# The distance to the site's neighbours, substitution energy and change in volume per atom of gallium-doped crystals that contain molybdenum

Calculated distance to the site's neighbours, substitution energy and change in volume per atom are given for 8 gallium-doped crystals that contain molybdenum. The calculations were done with PBE in the unnamed code.

```
crystal,crystal structure,defect,mean distance to neighbours (Å),substitution energy (eV),change in volume (%)
WMoSi2Ge2,Cmmm,"Ga-doped, cell of 36 atoms",2.69,-0.162,-0.027
Al2Mo,Cmmm,"Ga-doped, cell of 54 atoms",2.78,0.277,0.077
NbAl10Mo,R-3,"Ga-doped, cell of 48 atoms",2.83,0.268,0.082
W3MoSi8,C2/m,"Ga-doped, cell of 36 atoms",2.66,0.578,0.492
TiMoSi,Ima2,"Ga-doped, cell of 24 atoms",2.60,1.105,0.737
MoSi3C4,Cm,"Ga-doped, cell of 32 atoms",2.04,1.284,1.025
MoSiC2,P6_3mc,"Ga-doped, cell of 32 atoms",2.04,1.146,1.185
Mo3B2,P4/mbm,"Ga-doped, cell of 30 atoms",2.15,2.131,2.916
```

In most cases, a larger change in volume per atom goes with a higher substitution energy. Exceptions may occur. Ga-doped NbAl10Mo is an exception. Its change in volume per atom is larger than that of Ga-doped Al2Mo (0.082 % against 0.077 %). Yet its substitution energy, 0.268 eV, is lower than that of Ga-doped Al2Mo, 0.277 eV.